# Calculated density and mean nearest-neighbour distance for crystals of space group P4/mmm

For 12 crystals of space group P4/mmm, the density and mean nearest-neighbour distance were calculated with PET-OMat-S, using UPET 0.3.1, and are listed in the table. The mean atomic mass in the table follows from the chemical formula alone.

```
crystal,density (g/cm³),mean atomic mass (u),mean nearest-neighbour distance (Å)
LaScAl2O6,5.3,33.38,2.00
Al3Ga2Ni5,7.0,51.39,2.51
Zr3InCN3,7.3,55.32,2.30
WSO2,5.8,61.97,2.04
Ba2TaGaO6,7.5,62.13,2.16
SrAl2Ag,4.6,62.36,2.95
CuRu,10.5,82.31,2.58
LuGa5Co,8.1,83.22,2.61
MnHgPb2O4,8.2,91.74,2.27
VPt,14.3,123.01,2.70
Lu6ZnInC2,9.6,125.40,2.57
LiZrPt6,16.9,158.58,2.77
```

Among these crystals, LiZrPt6 has the highest density (16.9 g/cm³) and SrAl2Ag the lowest (4.6 g/cm³). As a rule, the mean atomic mass is higher where the density is higher, though the trend is not strict. For Al3Ga2Ni5 and SrAl2Ag, the relation is reversed. The density of Al3Ga2Ni5 is higher (7.0 g/cm³ against 4.6 g/cm³), but its mean atomic mass is lower (51.39 u against 62.36 u). Even with heavier atoms, SrAl2Ag ends up less dense than Al3Ga2Ni5. Each atom of SrAl2Ag occupies 22.3 Å³, while each atom of Al3Ga2Ni5 occupies 12.1 Å³, and density is mean atomic mass over volume per atom. The same kind of exception appears for CuRu and MnHgPb2O4. Of the two, CuRu has the higher density, 10.5 g/cm³ against 8.2 g/cm³, but its mean atomic mass is lower: 82.31 u against 91.74 u for MnHgPb2O4. MnHgPb2O4 is the less dense of the two even though its atoms are heavier. The reason is that they take up more room, 18.6 Å³ per atom against 13.0 Å³ for CuRu, and density is mean atomic mass over volume per atom. The mean density is 5.6 g/cm³ among the 3 crystals that contain aluminium and 9.8 g/cm³ among those that do not.